This table shows the density and degree of spin polarisation near the Fermi level of 14 crystals that contain vanadium. None of the values is measured: all were calculated in VASP 6.6.1 with PBE+D3(BJ).

```
crystal    structure  density (g/cm³)  degree of spin polarisation (%)
VAuO2           R-3m             8.73                             75.2
VPt2Se6         C2/m             8.42                             65.7
VWTe2S2        P-6m2             7.61                             34.0
HfVTe2Se2         Pm             7.43                             59.5
HfVSe4          C2/m             6.98                             70.3
VFeTe2S2          Cm             6.25                              3.4
LiV3Se6        P-3m1             5.93                              2.3
Hf2VS6          C2/m             5.58                             94.2
TiVTe2S2        P3m1             5.52                             33.5
VSbAs2Cl2       P3m1             5.25                             27.2
VAgP2Se6          C2             5.13                             99.8
VSnSeS3           Cm             4.63                             51.9
TiVSeS3         P3m1             4.20                             41.6
VCl3             R-3             2.98                            100.0
```

For these crystals the degree of spin polarisation near the Fermi level does not follow the density in any clear way. Of all the crystals listed, VAuO2 has the highest density, at 8.73 g/cm³. The lowest density belongs to VCl3, at 2.98 g/cm³. A similar density does not mean a similar degree of spin polarisation near the Fermi level. Hf2VS6 (5.58 g/cm³) and TiVTe2S2 (5.52 g/cm³) show this, with degrees of spin polarisation near the Fermi level of 94.2 % and 33.5 %.